Volume per atom, maximum zone-centre phonon frequency without LO shift and minimum optical phonon frequency computed for crystals that contain indium

Listed below are the volume per atom, maximum zone-centre phonon frequency without LO shift and minimum optical phonon frequency of 11 crystals that contain indium. All values were calculated with PBEsol+D3 using SIESTA.

```
crystal    structure  volume per atom (Å³)  max. phonon at Γ, no LO shift (cm⁻¹)  min. optical phonon at Γ (cm⁻¹)
InCuO2          R-3m                 13.70                                658.86                           114.20
In2AsN         P-4m2                 21.25                                405.59                            58.72
InCuSe2        P-4m2                 24.00                                222.52                            45.58
MgGaInSe4        R3m                 25.21                                322.38                            19.39
GaInAs2          R3m                 25.49                                253.47                            44.32
In2AsP         P-4m2                 26.63                                306.91                            52.25
GaIn3Se4        P3m1                 27.29                                269.25                            23.40
In2SbAs        P-4m2                 31.26                                203.59                            39.66
InAlSb2          R3m                 31.71                                317.80                            37.82
In2TeSe       P6_3mc                 31.72                                222.66                            20.44
GaIn3Te4        P3m1                 33.03                                249.33                            17.48
```

Where the minimum optical phonon frequency is higher, the volume per atom is usually smaller. An exception is In2SbAs: its minimum optical phonon frequency is higher than that of MgGaInSe4 (39.66 cm⁻¹ against 19.39 cm⁻¹), yet its volume per atom is larger (31.26 Å³ against 25.21 Å³). Averaged over the 4 crystals that contain gallium, the minimum optical phonon frequency is 26.15 cm⁻¹. Over the other crystals it is 52.67 cm⁻¹. The minimum optical phonon frequency ranges from 17.48 cm⁻¹ for GaIn3Te4 to 114.20 cm⁻¹ for InCuO2.